# Crystals of space group C2/m, calculated Young's modulus, maximum zone-centre phonon frequency without LO shift and minimum optical phonon frequency

The table below lists the Young's modulus, maximum zone-centre phonon frequency without LO shift and minimum optical phonon frequency of 11 crystals of space group C2/m, as calculated with SevenNet-l3i5+D3(BJ) in SevenNet 0.13.0.

```json
[
  {"crystal": "ScInN2", "Young's modulus (GPa)": 254.6, "max. phonon at Γ, no LO shift (cm⁻¹)": 577, "min. optical phonon at Γ (cm⁻¹)": 109.08},
  {"crystal": "YSc2In3N6", "Young's modulus (GPa)": 229.4, "max. phonon at Γ, no LO shift (cm⁻¹)": 589, "min. optical phonon at Γ (cm⁻¹)": 109.81},
  {"crystal": "MgGeO3", "Young's modulus (GPa)": 92.0, "max. phonon at Γ, no LO shift (cm⁻¹)": 811, "min. optical phonon at Γ (cm⁻¹)": 132.64},
  {"crystal": "ZrHf2S6", "Young's modulus (GPa)": 69.3, "max. phonon at Γ, no LO shift (cm⁻¹)": 339, "min. optical phonon at Γ (cm⁻¹)": 52.97},
  {"crystal": "Zr2Hf3S10", "Young's modulus (GPa)": 69.0, "max. phonon at Γ, no LO shift (cm⁻¹)": 344, "min. optical phonon at Γ (cm⁻¹)": 38.11},
  {"crystal": "Hf2SnS6", "Young's modulus (GPa)": 64.5, "max. phonon at Γ, no LO shift (cm⁻¹)": 331, "min. optical phonon at Γ (cm⁻¹)": 53.02},
  {"crystal": "ZrSn3S8", "Young's modulus (GPa)": 55.0, "max. phonon at Γ, no LO shift (cm⁻¹)": 333, "min. optical phonon at Γ (cm⁻¹)": 42.61},
  {"crystal": "Zr2HfSe6", "Young's modulus (GPa)": 53.2, "max. phonon at Γ, no LO shift (cm⁻¹)": 256, "min. optical phonon at Γ (cm⁻¹)": 53.17},
  {"crystal": "Sb4Te3Se3", "Young's modulus (GPa)": 42.2, "max. phonon at Γ, no LO shift (cm⁻¹)": 193, "min. optical phonon at Γ (cm⁻¹)": 42.19},
  {"crystal": "Sb2Te2Se", "Young's modulus (GPa)": 39.9, "max. phonon at Γ, no LO shift (cm⁻¹)": 184, "min. optical phonon at Γ (cm⁻¹)": 31.50},
  {"crystal": "MgCdCl4", "Young's modulus (GPa)": 28.7, "max. phonon at Γ, no LO shift (cm⁻¹)": 287, "min. optical phonon at Γ (cm⁻¹)": 68.33}
]
```

- Crystals with a higher maximum zone-centre phonon frequency without LO shift mostly have a higher Young's modulus as well.
- MgGeO3 and ScInN2 run against this tendency. Although MgGeO3 has the higher maximum zone-centre phonon frequency without LO shift (811 cm⁻¹, compared with 577 cm⁻¹ for ScInN2), its Young's modulus of 92.0 GPa is lower than the 254.6 GPa of ScInN2.
- Of the crystals listed, ScInN2 has the highest Young's modulus, at 254.6 GPa, and MgCdCl4 the lowest, at 28.7 GPa.